Computed work function and surface energy of films with (11-20) faces that contain nickel

Listed: 10 films with (11-20) faces that contain nickel, with their work function and surface energy from PBEsol calculations in VASP.

| crystal | crystal structure | film | work function (eV) | surface energy (J/m²) |
|---|---|---|---|---|
| CoNiSi4(11-20) | R-3m | 5.7 Å | 4.93 | 1.851 |
| AlNiCu(11-20) | P3m1 | 6.7 Å | 4.46 | 1.810 |
| Al2NiCuPt(11-20) | P3m1 | 4.1 Å | 4.64 | 1.632 |
| Al6CoNiRu(11-20) | P3m1 | 8.1 Å | 4.54 | 1.622 |
| Al3Ni(11-20) | R-3m | 5.7 Å | 4.32 | 1.434 |
| NiSi2(11-20) | P-3m1 | 5.7 Å | 4.60 | 1.243 |
| NiSb(11-20) | NiAs type | 5.9 Å | 4.62 | 1.222 |
| Mg2ZnNiSn2(11-20) | R3m | 8.7 Å | 4.11 | 0.986 |
| ZnNiSn2(11-20) | P-3m1 | 4.2 Å | 4.48 | 0.981 |
| NiPtTe2(11-20) | R3m | 7.8 Å | 4.76 | 0.807 |

The surface energy is highest for CoNiSi4(11-20) (1.851 J/m²) and lowest for NiPtTe2(11-20) (0.807 J/m²). In this table, surface energy and work function show no clear relation. Of the crystals, 4 contain aluminium. Their mean surface energy is 1.625 J/m², against 1.182 J/m² for the others.